### A table of computed maximum zone-centre phonon frequency without LO shift, bulk modulus and volume per atom for crystals of four elements

We calculated the maximum zone-centre phonon frequency without LO shift, bulk modulus and volume per atom of 14 crystals of four elements with SevenNet-l3i5. The runs were done in SevenNet 0.13.0. The table below collects the results.

```
crystal      structure  max. phonon at Γ, no LO shift (cm⁻¹)  bulk modulus (GPa)  volume per atom (Å³)
Cr6PdRuN2       P4/mmm                                   912                 272                  11.4
MgAl4CdO8        F-43m                                   810                 183                  10.4
HfSiSn2O8         P2/m                                   799                 207                  11.4
Hf2TaWO8          Cmm2                                   749                 211                  12.6
ZrHfNb2O8         C222                                   732                 169                  14.1
Na3Ga2Tl3N6        P-6                                   614                  57                  16.2
BaCu3Ru4O12       Im-3                                   509                 205                  10.8
Ta2WMoP4          P3m1                                   404                 222                  15.3
Y2AlRe2Sb         Amm2                                   364                 127                  21.3
Y2AlFe2Sb         Amm2                                   328                  89                  20.5
Sc2GaInSe6          R3                                   234                  36                  25.1
Cs4NbTlBr12       R-3m                                   227                   7                  41.2
In3AgAs2Se2      P-4m2                                   205                  48                  29.3
Cs2GeSnI6         P4/m                                   126                  13                  46.1
```

The bulk modulus spans from 7 GPa for Cs4NbTlBr12 to 272 GPa for Cr6PdRuN2. We observe an inverse trend between the volume per atom and the bulk modulus. Exceptions may occur.

Compare Ta2WMoP4 with MgAl4CdO8. The volume per atom is larger for Ta2WMoP4 (15.3 Å³ against 10.4 Å³). The bulk modulus is higher for Ta2WMoP4 (222 GPa against 183 GPa). Averaged over the 5 crystals that contain oxygen, the bulk modulus is 195 GPa. The other crystals give a mean of 97 GPa.